In the table below are the shear modulus, Poisson's ratio and lattice parameter a of 9 crystals with the cubic perovskite structure. These values were not taken from elsewhere but calculated by us with PBE in VASP 6.6.1.

| crystal | shear modulus (GPa) | Poisson's ratio | a (Å) |
|---|---|---|---|
| GeSnO3 | 71.78 | 0.30 | 4.055 |
| RbHgF3 | 14.55 | 0.37 | 4.626 |
| RbHgCl3 | 9.45 | 0.35 | 5.363 |
| SnSiO3 | 116.60 | 0.26 | 3.711 |
| KPdF3 | 19.79 | 0.37 | 4.300 |
| KCoF3 | 26.39 | 0.34 | 4.106 |
| KCdF3 | 20.85 | 0.33 | 4.470 |
| BaPbO3 | 59.77 | 0.24 | 4.360 |
| MoPbO3 | 48.30 | 0.38 | 4.023 |

As the lattice parameter a becomes larger, the shear modulus generally becomes lower, though a few crystals may depart from this pattern. Against this trend, BaPbO3 combines a larger lattice parameter a than KCoF3 (4.360 Å versus 4.106 Å) with a shear modulus that is higher (59.77 GPa versus 26.39 GPa).

The highest shear modulus in the table belongs to SnSiO3 (116.60 GPa), and the lowest to RbHgCl3 (9.45 GPa). On average, the shear modulus is 74.11 GPa among the 4 crystals that contain oxygen, compared with 18.21 GPa among the rest of the table. The shear modulus of GeSnO3 and of KCoF3 differs clearly (71.78 GPa and 26.39 GPa) even though their lattice parameter a is nearly identical (4.055 Å and 4.106 Å).